# Calculated surface energy and mean nearest-neighbour distance of films that contain carbon

Listed below are the surface energy and mean nearest-neighbour distance of 10 films that contain carbon. None of the values is taken from experiment: each was calculated with PET-OMat-S+D3(BJ), with UPET 0.3.1 used for the runs.

```
crystal,crystal structure,film,surface energy (J/m²),mean nearest-neighbour distance (Å)
Hf4P4C(100),I4/mmm,4.5 Å,0.966,2.358
Rb2PdC2(11-20),P-3m1,8.0 Å,0.426,2.105
NbGaC2(10-10),P6_3mc,14.9 Å,1.820,1.992
SiPbC2(11-20),P3m1,6.8 Å,1.330,1.939
HfSiC2(10-10),P6_3mc,8.8 Å,1.755,1.935
Na2PdC2(11-20),P-3m1,8.9 Å,0.630,1.904
HfSi2C3(110),Cmc2_1,5.0 Å,2.329,1.875
TiSiC2(11-20),P6_3mc,6.5 Å,2.265,1.870
Ag2CO3(001),P2_1/m,9.8 Å,0.569,1.577
Si2CN4(100),Aea2,13.8 Å,1.401,1.489
```

The surface energy ranges from 0.426 J/m² for Rb2PdC2(11-20) to 2.329 J/m² for HfSi2C3(110). The mean nearest-neighbour distance and the surface energy appear to vary independently of each other in this set. The 5 crystals that contain silicon have a mean surface energy of 1.816 J/m², whereas the mean for the others is 0.882 J/m².